The table below lists the refractive index at 193 nm and mean nearest-neighbour distance of 11 crystals of space group I4/mmm that contain oxygen, all calculated with r2SCAN in VASP 6.6.1.

```
crystal	refractive index at 193 nm	mean nearest-neighbour distance (Å)
BaPdPb2O4	1.31	2.27
PdPb3O4	1.63	2.25
Ba2PdPbO4	1.77	2.29
Ba3PdO4	1.98	2.31
BaTa2Bi2O9	2.22	2.12
CaTa2Bi2O9	2.25	2.10
Ta2PbBi2O9	2.38	2.11
Ba3In2O6	2.39	2.25
Ca2GeO4	2.51	1.99
Ba2SnO4	2.52	2.24
Ti3Bi4O12	2.59	2.04
```

In this set, Ti3Bi4O12 has the highest refractive index at 193 nm, 2.59, and BaPdPb2O4 the lowest, 1.31. Looking down the columns, crystals with a higher refractive index at 193 nm usually show a smaller mean nearest-neighbour distance. For Ba2SnO4 and CaTa2Bi2O9, the refractive index at 193 nm is 2.52 and 2.25, and the mean nearest-neighbour distance is 2.24 Å and 2.10 Å. Here the crystal with the higher refractive index at 193 nm has the larger mean nearest-neighbour distance, against the tendency.